Here I collect 8 crystals that contain strontium and give their elastic constant C33 and band gap, each calculated with r2SCAN using the unnamed plane-wave code.

```
crystal             C33 (GPa)  band gap (eV)
Sr3MgO4 (P4/mmm)        185.6           3.66
SrCeO3 (P3m1)           126.8           2.22
Sr2AgSbO6 (I4/m)        175.1           0.98
SrGe2PbO6 (P4/mmm)      315.5           0.61
BaSrGe2O6 (P4/mmm)      299.9           0.43
SrSi2 (R-3m)            140.5           0.00
Sr3Zr2RuO9 (P-3m1)      259.7           0.00
SrNiBr6 (R-3m)           60.4           0.00
```

Knowing the band gap of a crystal in this table tells me little about its elastic constant C33. The highest elastic constant C33 in the table belongs to SrGe2PbO6, at 315.5 GPa, and the lowest to SrNiBr6, at 60.4 GPa.